### Results for films with (100) faces: density of states near the Fermi level and work function

For 11 films with (100) faces I computed the density of states near the Fermi level and work function with RPBE in VASP. The table gives the results. The crystal structures had been relaxed with PBE before these calculations.

```
crystal         crystal structure    film  DOS within 0.2 eV of the Fermi level (states/eV per atom)  work function (eV)
Rh5Ir(100)                   C2/m  19.9 Å                                                       1.43                 4.9
NiPtSi2(100)               Pmn2_1   7.0 Å                                                       0.44                 4.7
Pt2SiGe(100)                 Pmma   9.9 Å                                                       0.18                 4.6
HfNi2Si2(100)              I4/mmm   7.5 Å                                                       0.84                 4.5
TiSi2(100)                   Cmcm   3.5 Å                                                       1.18                 4.3
TiNiSiGe(100)              Pmn2_1   7.7 Å                                                       0.57                 4.2
TiTaSi3Ge(100)                 C2   6.4 Å                                                       0.54                 4.1
TiAl2(100)                   Cmmm   3.9 Å                                                       0.79                 4.1
TiSi(100)                    Cmmm   3.6 Å                                                       1.12                 3.6
Y3Ag2(100)                 P4/mbm  12.5 Å                                                       1.16                 3.3
Ti2N(100)                  rutile  12.4 Å                                                       0.88                 3.2
```

The work function and the density of states near the Fermi level do not appear to be related in any clear way here. Averaged over the 6 crystals that contain titanium, the work function is 3.9 eV, against 4.4 eV for the rest.